### Calculated net spin moment per atom and band gap on the k-point mesh of crystals of four elements

This table brings together the net spin moment per atom and band gap on the k-point mesh of 7 crystals of four elements. The numbers come from calculations with PBE+U in VASP 6.6.1. Gaps under 0.1 eV are given as zero.

| crystal | structure | net moment per atom (μB) | gap on the k-point mesh (eV) |
|---|---|---|---|
| Na2VMo2O8 | P-1 | 0.23 | 1.4 |
| KLi4VO5 | P-1 | 0.00 | 2.3 |
| CsCrTe2O6 | P6_3mc | 0.30 | 2.8 |
| ZrMnCu2F8 | I-4 | 0.42 | 0.6 |
| LiCr2BiO6 | Cmm2 | 0.40 | 0.5 |
| HfMnInF7 | Cmcm | 0.50 | 4.2 |
| Cs2RbNiF6 | R-3m | 0.30 | 2.6 |

There is no clear link between the net spin moment per atom and the band gap on the k-point mesh in these results.